The Poisson's ratios given below for 9 crystals of space group P4/mmm that contain sulfur come from calculations with PET-OMAD-S in UPET 0.3.1. The mean atomic mass needs no calculation, as it follows from the formula alone.

| crystal | Poisson's ratio | mean atomic mass (u) |
|---|---|---|
| La2SeS | 0.36 | 97.2 |
| WMoS6 | 0.34 | 59.0 |
| BeHgS2 | 0.32 | 68.4 |
| WS2O | 0.30 | 66.0 |
| Pb2TeS | 0.29 | 143.5 |
| Ba2TeS | 0.27 | 108.6 |
| Sr2TeS | 0.26 | 83.7 |
| Sr2SeS | 0.25 | 71.6 |
| Ca2TeS | 0.23 | 60.0 |

No consistent trend links the mean atomic mass to the Poisson's ratio in these data. Replacing one element by its heavier group neighbours raises the Poisson's ratio at each step: Ca2TeS 0.23, Sr2TeS 0.26, Ba2TeS 0.27.